Below are 8 point defects in crystals that contain copper. For each one the table gives the gap between filled and empty levels, change in volume per atom, maximum atomic spin moment and distance to the site's neighbours, as calculated with r2SCAN in the unnamed plane-wave code.

<table>
<tr><th>crystal</th><th>crystal structure</th><th>defect</th><th>gap between filled and empty levels (eV)</th><th>change in volume (%)</th><th>max. spin moment of an atom (μB)</th><th>mean distance to neighbours (Å)</th></tr>
<tr><td>Mg2GaCuSe4</td><td>I-42m</td><td>As-doped, cell of 40 atoms</td><td>0.102</td><td>0.241</td><td>0.25</td><td>2.480</td></tr>
<tr><td>GaCuSe2</td><td>I-42d</td><td>Ru-doped, cell of 40 atoms</td><td>0.345</td><td>0.808</td><td>1.98</td><td>2.489</td></tr>
<tr><td>BaCu2O2</td><td>I4_1/amd</td><td>Cd-doped, cell of 30 atoms</td><td>0.133</td><td>2.168</td><td>0.12</td><td>2.263</td></tr>
<tr><td>ZnCu2GeS4</td><td>I-42m</td><td>5% Cl</td><td>0.331</td><td>1.433</td><td>0.20</td><td>2.533</td></tr>
<tr><td>MgCu2SiS4</td><td>Pmn2_1</td><td>Cl-doped, cell of 32 atoms</td><td>1.109</td><td>1.695</td><td>0.28</td><td>2.528</td></tr>
<tr><td>GaInCu2O4</td><td>P-6m2</td><td>N-doped, cell of 48 atoms</td><td>0.000</td><td>0.116</td><td>0.18</td><td>1.788</td></tr>
<tr><td>Cu2ZnSnS4</td><td>I-4</td><td>Co-doped, cell of 40 atoms</td><td>0.000</td><td>−1.894</td><td>2.08</td><td>2.255</td></tr>
<tr><td>Cu2SiS3</td><td>Cmc2_1</td><td>Cl-doped, cell of 36 atoms</td><td>0.575</td><td>1.786</td><td>0.21</td><td>2.625</td></tr>
</table>

- Despite nearly matching distance to the site's neighbours (2.533 Å for ZnCu2GeS4 with 5% Cl, 2.528 Å for Cl-doped MgCu2SiS4), the two differ clearly in gap between filled and empty levels, with 0.331 eV and 1.109 eV.
- There is a general tendency for the gap between filled and empty levels to be larger in crystals whose distance to the site's neighbours is larger.
- Counterexample: As-doped Mg2GaCuSe4, distance to the site's neighbours 2.480 Å, gap between filled and empty levels 0.102 eV, against Cd-doped BaCu2O2, distance to the site's neighbours 2.263 Å, gap between filled and empty levels 0.133 eV. The distance to the site's neighbours is larger for As-doped Mg2GaCuSe4, the gap between filled and empty levels smaller.
- Of the crystals listed, 4 contain sulfur. Their mean gap between filled and empty levels is 0.504 eV, while the others have a mean of 0.145 eV.